### Crystals of space group P4/nmm: minimum direct gaps

I ran HSE06+D3(BJ) calculations in VASP for 8 crystals of space group P4/nmm, and the table collects their minimum direct gaps. The crystal structures were relaxed with PBEsol before these calculations. The mean atomic mass needs no calculation and follows directly from each formula.

| crystal | mean atomic mass (u) | minimum direct gap (eV) |
|---|---|---|
| RbLiS | 41 | 4.110 |
| RbNaS | 47 | 3.572 |
| LaCuSO | 63 | 2.873 |
| BaCuSF | 63 | 2.743 |
| BaAgSF | 74 | 2.689 |
| LaCuTeO | 87 | 2.171 |
| RbAgS | 75 | 1.769 |
| KCdSb | 91 | 0.436 |

As a rule, the larger the minimum direct gap, the lower the mean atomic mass, although the trend is not strict. One exception is LaCuTeO: its minimum direct gap is larger than that of RbAgS (2.171 eV against 1.769 eV), yet its mean atomic mass is higher (87 u against 75 u).

Of all entries, RbLiS has the largest minimum direct gap, at 4.110 eV, and KCdSb has the smallest, at 0.436 eV. For the crystals that contain rubidium, 3 in all, the minimum direct gap averages 3.150 eV. For the remaining ones it averages 2.182 eV.